The following table gives calculated volume per atom and formation energy for 12 crystals that contain holmium. The calculations used PBE as implemented in VASP 6.6.1. The mean atomic mass is given by the composition alone and requires no calculation of the crystal.

```
crystal       structure  volume per atom (Å³)  mean atomic mass (u)  formation energy (eV/atom)
Ho3Mn5Cu2Au4       Pmmn                 18.50                   120                      -0.136
Ho3Fe2Ni          P-3m1                 19.18                   111                      -0.024
Ho2CoGe2           C2/m                 19.57                   107                      -0.754
Ho2MnSe4          I-42d                 27.51                   100                      -1.697
HoCrAs             Pnma                 18.83                    97                      -0.665
Ho2Co3Ge5          C2/c                 16.23                    87                      -0.576
HoMn6Zn2Sn4      P6/mmm                 17.10                    85                      -0.025
HoY2Mn8Ge6         Fmmm                 16.55                    72                      -0.279
Ho2Fe4Co13          R3m                 12.77                    69                      -0.109
HoTiCo11           Imm2                 12.40                    66                      -0.141
HoCrFeSi2          Pbcm                 14.98                    66                      -0.394
Ho3CrB7            Cmcm                 11.42                    57                      -0.617
```

In most pairs of crystals, the one whose mean atomic mass is higher also has the larger volume per atom. Ho3Mn5Cu2Au4 has a higher mean atomic mass than Ho2MnSe4 (120 u against 100 u), yet its volume per atom is smaller, at 18.50 Å³ against 27.51 Å³. The 4 crystals that contain manganese have a mean volume per atom of 19.91 Å³. For the others, the mean is 15.67 Å³.

Calculations with PBE typically overestimate volumes somewhat, which leads to densities slightly below measured ones.